**Summary of band gap, surface energy and ionisation energy across films that contain phosphorus**

This table holds band gap, surface energy and ionisation energy of 9 films that contain phosphorus, each computed with PBEsol using VASP 6.6.1.

| crystal | crystal structure | film | band gap (eV) | surface energy (J/m²) | ionisation energy (eV) |
|---|---|---|---|---|---|
| In5SbP4(100) | I-4m2 | 8.5 Å | 0.73 | 0.6 | 4.714 |
| In2SbP(11-20) | R3m | 6.5 Å | 0.27 | 0.5 | 4.866 |
| Mg2Be4P3N(010) | Cm | 5.3 Å | 0.70 | 0.8 | 4.909 |
| AlInAsP(010) | Pm | 18.4 Å | 0.91 | 0.7 | 5.215 |
| GaP(110) | zinc blende | 13.5 Å | 0.84 | 0.9 | 5.293 |
| AlGa2AsP2(11-20) | P3m1 | 7.8 Å | 1.08 | 0.8 | 5.355 |
| GaAlP2(010) | Pmc2_1 | 13.3 Å | 1.53 | 0.9 | 5.427 |
| AlInP2(010) | Cm | 10.0 Å | 1.55 | 0.7 | 5.474 |
| Ga4InP5(010) | Cm | 3.9 Å | 1.76 | 0.7 | 5.533 |

Where the band gap is larger, the ionisation energy is higher in most cases. In5SbP4(100) and In2SbP(11-20) run against this: In5SbP4(100) has the larger band gap (0.73 eV against 0.27 eV), yet its ionisation energy is lower, 4.714 eV against 4.866 eV.